## Substitution energy and density of states near the Fermi level across point defects in crystals that contain rhenium

The table lists substitution energy and density of states near the Fermi level for 6 point defects in crystals that contain rhenium, calculated with PBE in CP2K 2026.2.

\begin{tabular}{lrrrr}
\hline
crystal & crystal structure & defect & substitution energy (eV) & DOS within 0.4 eV of the Fermi level (states/eV per atom) \\
\hline
ReMoO6 & P4mm & Nb-doped, cell of 32 atoms & -1.9 & 0.2 \\
Re2PbO6 & R-3m & Al-doped, cell of 27 atoms & -3.7 & 0.3 \\
ReMoTe2S2 & Imm2 & Bi-doped, cell of 24 atoms & 2.1 & 0.5 \\
Na2Re2AsP & P4mm & Te-doped, +3\% biaxial strain in the (001) plane, cell of 24 atoms & 1.3 & 0.5 \\
NbReSi & P-62m & As-doped, cell of 27 atoms & 1.2 & 0.5 \\
Ru3Re & P6\_3/mmc & Cd-doped, cell of 24 atoms & 2.3 & 0.9 \\
\hline
\end{tabular}

In most pairs of crystals, the one with the higher substitution energy also has the higher density of states near the Fermi level. Compare Nb-doped ReMoO6 and Al-doped Re2PbO6: substitution energy is -1.9 eV and -3.7 eV, density of states near the Fermi level is 0.2 states/eV per atom and 0.3 states/eV per atom. So Nb-doped ReMoO6 has the higher substitution energy but the lower density of states near the Fermi level. Of all entries, Cd-doped Ru3Re shows the highest density of states near the Fermi level (0.9 states/eV per atom) and Nb-doped ReMoO6 the lowest (0.2 states/eV per atom).